Listed below are the lattice parameter c and formation energy of 12 crystals of space group Pnnm. All values are calculated, with LDA as the method and VASP as the program.

| crystal | c (Å) | formation energy (eV/atom) |
|---|---|---|
| WMoN2 | 2.82 | -0.7484 |
| SiC | 3.05 | 0.1013 |
| FeSb2 | 3.10 | -0.1560 |
| CrSb2 | 3.12 | 0.1634 |
| InHO2 | 3.26 | -1.7630 |
| CoSb2 | 3.34 | -0.2540 |
| FeHS2 | 3.39 | -0.5589 |
| FeHSe2 | 3.58 | -0.2639 |
| In4Se3 | 4.10 | -0.4017 |
| MnZnTe2 | 4.17 | 0.0325 |
| SiSn | 4.22 | 0.1255 |
| CuAuSn2 | 4.27 | -0.1403 |

The data do not show any evident connection between the lattice parameter c and the formation energy. The values of formation energy are bounded by those of CrSb2 and InHO2, at 0.1634 eV/atom and -1.7630 eV/atom respectively.